### Calculated band gaps of crystals that contain oxygen

Using GPAW 26.7.0 with HSE06@PBE, the band gaps were calculated for 14 crystals that contain oxygen, and the results are gathered in the table. All calculations start from structures that had already been relaxed with r2SCAN. Only the mean atomic mass is not computed here. It is fixed by the formula of each crystal.

```
crystal               mean atomic mass (u)  band gap (eV)
NbO2 (I4_1/a)                        41.63           1.12
Cd2SnO4 (Imma)                       58.22           1.78
MgCdGePbO6 (R3)                      51.25           1.86
In2O3 (Ia-3)                         55.53           2.50
ZrGe3O8 (C2/m)                       36.43           3.78
SiGe3O8 (C2/m)                       31.16           4.29
SnSiO4 (C2)                          35.13           4.32
BSbO4 (P3_121)                       32.76           4.34
CaSb2O6 (P-31m)                      42.18           4.76
AlI3O9 (P6_3)                        42.44           4.92
SiGeO4 (P-42_1m)                     27.45           5.10
Sr2CdSi2O7 (P-42_1m)                 37.98           5.12
SrCaZrSnO6 (F-43m)                   43.36           5.64
Lu2O3 (R-3c)                         79.59           6.18
```

For these crystals, the band gap and the mean atomic mass appear to vary independently of each other.